## A table of band gaps for crystals of space group I-4m2

The following table collects band gaps for 13 crystals of space group I-4m2. These are calculated values, obtained with r2SCAN+rVV10 using VASP 6.6.1. Before these calculations, the structures had been relaxed with another method, PBEsol. Unlike the other columns, the mean atomic mass does not come from the calculations but from the formula of each crystal.

```
crystal      band gap (eV)  mean atomic mass (u)
TaSi4Ge5               0.0                    66
VMoC                   0.0                    53
Si4SnC5                1.4                    29
ZrTiO4                 2.6                    34
MgCd2S3                2.2                    58
Sc2Al4GaBN8            3.0                    24
Cd2HgS3                0.9                    87
GdYSi4                 0.0                    60
GeBiSbSe4              0.0                   103
NbAl2Ru                0.0                    62
NiPtGe                 0.0                   109
Al5As3P2               1.7                    42
TaAlO4                 2.7                    45
```

There is a tendency in the table for the mean atomic mass to be lower where the band gap is larger. The tendency is not without exceptions. Compare Cd2HgS3 with VMoC: the band gap of Cd2HgS3, 0.9 eV, is larger than the 0.0 eV of VMoC, and yet the mean atomic mass of Cd2HgS3, 87 u, is higher than that of VMoC, 53 u. The tendency does not hold for TaAlO4 and Si4SnC5 either. Of the two, TaAlO4 has the larger band gap, 2.7 eV against 1.4 eV for Si4SnC5, while its mean atomic mass, 45 u, is higher than the 29 u found for Si4SnC5.